**Computed effective electron mass and minimum direct gap for single layers**

Using r2SCAN in VASP 6.6.1, we calculated the effective electron mass and minimum direct gap of 6 single layers, and the results are listed below. Structure relaxation was done separately, with PBEsol, ahead of the calculations reported here.

```
crystal     electron mass (mₑ)  minimum direct gap (eV)
Ba3ICl5                   1.26                    5.530
Pb3ICl5                   0.41                    3.349
Zr3HfSe6S2                0.34                    0.731
In2SbCl                   0.23                    1.516
Sb2TeSe2                  0.15                    1.083
Sn2TeSe                   0.10                    0.745
```

There is a general tendency for the effective electron mass to be larger in crystals whose minimum direct gap is larger. Counterexample: Sb2TeSe2, minimum direct gap 1.083 eV, effective electron mass 0.15 mₑ, against Zr3HfSe6S2, minimum direct gap 0.731 eV, effective electron mass 0.34 mₑ. The minimum direct gap is larger for Sb2TeSe2, the effective electron mass smaller.

The 3 crystals that contain selenium have a mean minimum direct gap of 0.853 eV. The rest average 3.465 eV. The table spans minimum direct gap values from 0.731 eV for Zr3HfSe6S2 up to 5.530 eV for Ba3ICl5.